The work function, density of states near the Fermi level and surface energy of films with (010) faces

Using PBE in CP2K, I worked out the work function, density of states near the Fermi level and surface energy for 15 films with (010) faces, and these calculated values make up the table below.

| crystal | crystal structure | film | work function (eV) | DOS within 0.2 eV of the Fermi level (states/eV per atom) | surface energy (J/m²) |
|---|---|---|---|---|---|
| NiPd2IrGe2(010) | P2_1/m | 7.5 Å | 4.649 | 0.529 | 1.5 |
| TaNbCN(010) | Cm | 7.5 Å | 4.219 | 0.683 | 2.8 |
| Hf2TiCN2(010) | Imm2 | 11.3 Å | 2.831 | 0.357 | 1.6 |
| HfSi(010) | Pnma | 7.5 Å | 3.708 | 0.489 | 1.9 |
| CuPtSn2(010) | Pnnm | 7.1 Å | 4.118 | 0.506 | 0.8 |
| RhRu3(010) | Pmmn | 4.3 Å | 5.197 | 1.722 | 2.5 |
| TiMo2(010) | Fmmm | 4.6 Å | 4.547 | 1.541 | 2.4 |
| NiPdSi2(010) | Pmn2_1 | 16.1 Å | 4.793 | 0.403 | 1.7 |
| PdPtGe2(010) | Pmn2_1 | 11.4 Å | 4.583 | 0.353 | 1.3 |
| NbWSi4(010) | P2_1/m | 4.6 Å | 4.409 | 0.769 | 2.1 |
| HfTa2NbO8(010) | Imm2 | 3.5 Å | 5.043 | 0.397 | 1.1 |
| IrMoO5(010) | Amm2 | 7.9 Å | 5.338 | 0.327 | 0.6 |
| Ti2TaC3(010) | Immm | 6.6 Å | 4.012 | 0.216 | 1.6 |
| W3SiGe5(010) | Fmm2 | 21.2 Å | 4.510 | 0.486 | 1.6 |
| VW2Si4Ge2(010) | Fmmm | 15.9 Å | 4.378 | 0.542 | 1.9 |

Knowing the surface energy of a crystal in this table does not say much about its work function. The mean work function is 3.687 eV for the 3 crystals that contain carbon and 4.606 eV for all the others.